Table of band gap and lattice parameter c for crystals of space group I-4 that contain nitrogen

For 8 crystals of space group I-4 that contain nitrogen, the band gap and lattice parameter c were calculated in GPAW with LDA, and the table collects the results.

```
crystal    band gap (eV)  c (Å)
Si5GeN8            3.636  6.521
ZrSi5N8            3.328  6.540
HfSi5N8            3.379  6.546
Si5SnN8            3.434  6.653
Na2SbPN4           2.543  7.399
Mg2SiSnN4          2.331  8.737
YAl2InN4           1.957  8.966
Al2GaInN4          2.248  9.012
```

Of all entries, the lattice parameter c was largest for Al2GaInN4 (9.012 Å) and smallest for Si5GeN8 (6.521 Å). As a tendency, crystals with a larger lattice parameter c showed a smaller band gap.

A counterexample was Si5SnN8 compared with ZrSi5N8. Its lattice parameter c of 6.653 Å exceeded the 6.540 Å of ZrSi5N8, but its band gap of 3.434 eV was larger than the 3.328 eV of ZrSi5N8. The mean lattice parameter c was 6.999 Å for the 5 crystals that contain silicon, against 8.459 Å for the rest.